**Table of band gap and lattice parameter a for crystals with the zinc-blende structure**

15 crystals with the zinc-blende structure with their band gap and lattice parameter a, calculated with PBEsol in VASP.

| crystal | band gap (eV) | a (Å) |
|---|---|---|
| MgO | 3.49 | 4.569 |
| BeS | 2.91 | 4.841 |
| BeSe | 2.45 | 5.136 |
| NbP | 0.00 | 5.529 |
| WSi | 0.00 | 5.531 |
| WSe | 0.00 | 5.595 |
| BeTe | 1.82 | 5.612 |
| GaGe | 0.00 | 5.702 |
| TiSi | 0.04 | 5.718 |
| WTe | 0.00 | 6.032 |
| HgSe | 0.00 | 6.146 |
| AgI | 1.20 | 6.447 |
| CsH | 2.69 | 6.844 |
| NaI | 3.72 | 7.064 |
| KI | 3.93 | 7.863 |

No clear link between lattice parameter a and band gap appears here.